This table covers 6 crystals of space group C222_1. The columns give lattice parameter a, density and band gap, calculated with WC using SIESTA. The mean atomic mass column is derived from the formula alone.

```
crystal,a (Å),density (g/cm³),mean atomic mass (u),band gap (eV)
Hg3Te2Se,6.45,7.7,155.99,0.0
K4ZnBi2,6.21,3.8,91.39,0.4
K4ZnSb2,6.12,2.9,66.47,1.0
K4ZnAs2,5.85,2.7,53.09,0.9
K4ZnP2,5.72,2.2,40.53,1.2
Ga2AgAsSeS,5.60,5.2,72.21,0.0
```

Of all entries, Hg3Te2Se has the largest lattice parameter a (6.45 Å). Ga2AgAsSeS has the smallest (5.60 Å). As a tendency, a higher mean atomic mass goes with a larger lattice parameter a. Ga2AgAsSeS and K4ZnAs2 go against the tendency. The mean atomic mass is higher for Ga2AgAsSeS, at 72.21 u against 53.09 u. Its lattice parameter a is still smaller, at 5.60 Å against 5.85 Å. Each step down the group in K4ZnP2 5.72 Å, K4ZnAs2 5.85 Å, K4ZnSb2 6.12 Å, K4ZnBi2 6.21 Å brings a rise in the lattice parameter a. The band gaps here come from WC. They are usually smaller than measured values.